**Films with (100) faces: mean nearest-neighbour distance, work function and net spin moment per atom**

Here we look at 6 films with (100) faces. For each of them the table gives the mean nearest-neighbour distance, work function and net spin moment per atom, calculated with PBE in VASP.

| crystal | crystal structure | film | mean nearest-neighbour distance (Å) | work function (eV) | net moment per atom (μB) |
|---|---|---|---|---|---|
| V2SO3(100) | – | 9 Å, S at the surface | 1.92 | 5.88 | 0.3 |
| Ni4Pt3(100) | C2/m | 16.0 Å | 2.53 | 5.22 | 0.6 |
| CaCo2As2(100) | I4/mmm | 4.0 Å | 2.33 | 4.61 | 0.0 |
| AlCo3Ni2Ir2(100) | – | 10 Å, Al at the surface | 2.47 | 4.58 | 0.8 |
| CoNiPd(100) | I4mm | 5.3 Å | 2.42 | 4.57 | 1.0 |
| Fe4Ni(100) | C2/m | 5.8 Å | 2.41 | 4.04 | 2.4 |

There is a tendency in the table for the net spin moment per atom to be smaller where the work function is larger. We should not read too much into this tendency. For V2SO3(100) the work function is 5.88 eV and for CaCo2As2(100) it is 4.61 eV, so V2SO3(100) has the larger work function. Its net spin moment per atom, however, is larger, at 0.3 μB against 0.0 μB.